The table lists Debye temperature, lattice parameter c, lattice parameter b and density for 7 crystals of space group Cmmm that contain oxygen, calculated with PBE in Quantum ESPRESSO.

```json
[
  {"crystal": "TiSiO4", "elastic Debye temperature (K)": 924.89, "c (Å)": 2.803, "b (Å)": 6.36, "density (g/cm³)": 4.1},
  {"crystal": "SiGeO4", "elastic Debye temperature (K)": 889.83, "c (Å)": 2.799, "b (Å)": 6.21, "density (g/cm³)": 5.1},
  {"crystal": "TiGeO4", "elastic Debye temperature (K)": 742.17, "c (Å)": 2.918, "b (Å)": 6.51, "density (g/cm³)": 5.0},
  {"crystal": "TiSnO4", "elastic Debye temperature (K)": 618.56, "c (Å)": 3.093, "b (Å)": 6.72, "density (g/cm³)": 5.5},
  {"crystal": "GeSnO4", "elastic Debye temperature (K)": 592.52, "c (Å)": 3.084, "b (Å)": 6.64, "density (g/cm³)": 6.3},
  {"crystal": "HfGeO4", "elastic Debye temperature (K)": 555.09, "c (Å)": 3.081, "b (Å)": 6.71, "density (g/cm³)": 7.7},
  {"crystal": "BiVO4", "elastic Debye temperature (K)": 417.05, "c (Å)": 3.135, "b (Å)": 7.13, "density (g/cm³)": 6.8}
]
```

The highest Debye temperature in the table belongs to TiSiO4 (924.89 K), the lowest to BiVO4 (417.05 K). On the whole, Debye temperature decreases as density increases. Entries with a higher density mostly show a lower Debye temperature. The tendency does not hold for SiGeO4 compared with TiGeO4. Although the density of SiGeO4 is higher (5.1 g/cm³ against 5.0 g/cm³), its Debye temperature, 889.83 K, is higher than the 742.17 K of TiGeO4. The Debye temperature falls step by step along TiSiO4 924.89 K, TiGeO4 742.17 K, TiSnO4 618.56 K, where only one element changes, each time to the element below it in the same group.